**Calculated distance to the site's neighbours and density of states near the Fermi level for point defects in crystals that contain selenium**

The table below lists distance to the site's neighbours and density of states near the Fermi level for 8 point defects in crystals that contain selenium. All values were calculated with r2SCAN+D3(BJ)-ATM in the unnamed plane-wave code.

```
crystal      crystal structure                      defect  mean distance to neighbours (Å)  DOS within 0.4 eV of the Fermi level (states/eV per atom)
Hf2TeSe2S                 P3m1  Sb-doped, cell of 24 atoms                            2.931                                                      0.168
ZrHfTe2Se2                P3m1                      25% Bi                            3.154                                                      0.230
Cu2GeSe3                  Imm2  Bi-doped, cell of 30 atoms                            2.611                                                      0.236
Pt5Te2Se8                P-3m1   S-doped, cell of 45 atoms                            2.462                                                      0.260
TiSe2                CdI2 type  Bi-doped, cell of 27 atoms                            2.950                                                      0.371
NbMoSe2S2                P-6m2                      25% Bi                            2.972                                                      0.515
TiNbW2Se4S4              P-6m2                      25% Sb                            2.887                                                      0.538
Y4TeSe2                   R-3m                     12.5% P                            2.755                                                      0.561
```

Sorting by distance to the site's neighbours doesn't bring the density of states near the Fermi level into any clear order. Sb-doped Hf2TeSe2S and Bi-doped TiSe2 have nearly the same distance to the site's neighbours, 2.931 Å and 2.950 Å. Their density of states near the Fermi level differs clearly, 0.168 states/eV per atom against 0.371 states/eV per atom.